Listed here are 16 crystals of space group P-4m2 with their Poisson's ratio and elastic constant C12. All values were calculated with PET-OMat-S in UPET 0.3.1.

```
crystal     Poisson's ratio  C12 (GPa)
Li2FeTe2             0.2965         10
ZrSnS4               0.2384         12
PtSnS4               0.2399         17
Li2VTe2              0.3363         19
In4SbAsP2            0.2789         20
Si11Sn               0.2272         28
CdHgS2               0.3490         29
Li2VSe2              0.3323         30
AlBSb2               0.2656         34
Li2VS2               0.3092         35
GeC3                 0.1729         38
InAuP2               0.3605         46
B2PN                 0.1635         64
Mn4GaCo2Si           0.2635         72
Y2O3                 0.2771        100
MnCo2Ni4Ru           0.2873        132
```

The elastic constant C12 and the Poisson's ratio show no clear relation in this table.